For 8 films that contain antimony, work function and density of states near the Fermi level were calculated with LDA in GPAW and are tabulated below. Relaxation of the structures was done earlier with PBEsol.

| crystal | crystal structure | film | work function (eV) | DOS within 0.2 eV of the Fermi level (states/eV per atom) |
|---|---|---|---|---|
| Sc2Sb(101) | – | 7 Å, Sc at the surface | 2.9 | 1.321 |
| BaRu2SbAs(101) | – | 8 Å, Sb at the surface | 4.6 | 1.013 |
| Ga4Au3Sb2(111) | – | 10 Å, Sb at the surface | 4.4 | 0.337 |
| InSb(100) | I-4m2 | 5.8 Å | 4.5 | 0.388 |
| AlIn2Sb2N(100) | I-4m2 | 8.2 Å | 4.4 | 0.166 |
| InAu2Sb(100) | Pmmn | 8.7 Å | 4.6 | 0.332 |
| Os3Bi2Sb4(100) | – | 9 Å, Bi at the surface | 4.6 | 0.721 |
| Cu6SnSb(0001) | – | 8 Å, Sb at the surface | 4.7 | 0.374 |

Across these crystals, the work function says little about the density of states near the Fermi level. Of all entries, Cu6SnSb(0001) has the largest work function, at 4.7 eV, and Sc2Sb(101) the smallest, at 2.9 eV.